Densities of states near the Fermi level of crystals that contain ruthenium

We calculated the densities of states near the Fermi level of 18 crystals that contain ruthenium with LDA in Quantum ESPRESSO. The results are collected in the table below. The structures used here are not relaxed with the same method. They were relaxed earlier with PBE. The column with the mean atomic mass was not calculated. It is obtained from the formula of each crystal.

| crystal | structure | DOS within 0.2 eV of the Fermi level (states/eV per atom) | mean atomic mass (u) |
|---|---|---|---|
| CoNiRuSi6 | I4mm | 0.399 | 43.0 |
| Co2RuSi6 | P-3m1 | 0.372 | 43.0 |
| Sr2NbRuO6 | P4/mmm | 0.415 | 46.5 |
| CoPdRuSi6 | I4mm | 0.408 | 48.3 |
| Ba2TiRuO6 | P4/mmm | 0.424 | 52.0 |
| NbRuN2 | P4/mmm | 0.559 | 55.5 |
| Ba2Ru2N3F3 | Fmm2 | 0.188 | 57.6 |
| LiGa2Ru | Heusler | 0.428 | 61.9 |
| ZrRuSi2 | P4/mmm | 0.546 | 62.1 |
| Cr6IrRuN2 | P4/mmm | 1.274 | 63.3 |
| NbAlRu2 | P4/mmm | 0.318 | 80.5 |
| LaRu2P2 | I4/mmm | 0.539 | 80.6 |
| ZrRu2Mo | P4/mmm | 1.244 | 97.3 |
| Nb2AgRu3 | R-3m | 1.630 | 99.5 |
| Ta2Co3Ru3 | Pmmm | 1.086 | 105.2 |
| IrRu4 | P-3m1 | 0.831 | 119.3 |
| ZrRu2W | P4/mmm | 1.012 | 119.3 |
| PtRu4 | P-3m1 | 0.983 | 119.9 |

Crystals with a higher mean atomic mass mostly have a higher density of states near the Fermi level as well. This is a tendency, not a strict rule. Compare NbAlRu2 and Ba2TiRuO6. NbAlRu2 has the higher mean atomic mass, 80.5 u against 52.0 u. Its density of states near the Fermi level, however, is lower: 0.318 states/eV per atom against 0.424 states/eV per atom. Likewise, IrRu4 does not follow the tendency when set against Cr6IrRuN2. With 119.3 u, IrRu4 has the higher mean atomic mass, while Cr6IrRuN2 has 63.3 u. The density of states near the Fermi level of IrRu4, however, is lower: 0.831 states/eV per atom, where Cr6IrRuN2 has 1.274 states/eV per atom. ZrRuSi2 and Cr6IrRuN2 have nearly the same mean atomic mass (62.1 u and 63.3 u), but clearly different densities of states near the Fermi level (0.546 states/eV per atom and 1.274 states/eV per atom). Nb2AgRu3 has the highest density of states near the Fermi level, 1.630 states/eV per atom. Ba2Ru2N3F3 has the lowest, 0.188 states/eV per atom.